## Calculated formation energy and elastic constant C13 of crystals that contain hafnium

The formation energy and elastic constant C13 of 7 crystals that contain hafnium are given below. These values come from calculations with optB88-vdW in CP2K 2026.2. The mean atomic mass is not a calculated result. It follows directly from the chemical formula.

```json
[
  {"crystal": "HfVN2", "structure": "P-6m2", "formation energy (eV/atom)": -1.49, "mean atomic mass (u)": 64, "C13 (GPa)": 143},
  {"crystal": "HfGeN2", "structure": "R-3m", "formation energy (eV/atom)": -0.87, "mean atomic mass (u)": 70, "C13 (GPa)": 75},
  {"crystal": "Hf3SeS5", "structure": "R3", "formation energy (eV/atom)": -1.80, "mean atomic mass (u)": 86, "C13 (GPa)": 12},
  {"crystal": "ZrHfCN", "structure": "P3m1", "formation energy (eV/atom)": -1.47, "mean atomic mass (u)": 74, "C13 (GPa)": 96},
  {"crystal": "Hf3Te5Se", "structure": "R3", "formation energy (eV/atom)": -1.06, "mean atomic mass (u)": 139, "C13 (GPa)": 10},
  {"crystal": "Hf2CN4", "structure": "P-3m1", "formation energy (eV/atom)": -1.43, "mean atomic mass (u)": 61, "C13 (GPa)": 118},
  {"crystal": "HfTiC2", "structure": "P4/mmm", "formation energy (eV/atom)": -1.04, "mean atomic mass (u)": 63, "C13 (GPa)": 105}
]
```

For HfVN2 the elastic constant C13 is 143 GPa, the highest value in the table. For Hf3Te5Se it is 10 GPa, the lowest value. Compare any two crystals in the table. In most cases, the one with the higher mean atomic mass has the lower elastic constant C13. HfVN2 and Hf2CN4 run against this tendency. Although HfVN2 has the higher mean atomic mass (64 u, compared with 61 u for Hf2CN4), its elastic constant C13 of 143 GPa is higher than the 118 GPa of Hf2CN4. Of the crystals in the table, 4 contain nitrogen. Their average elastic constant C13 is 108 GPa. For the remaining crystals the average is 42 GPa.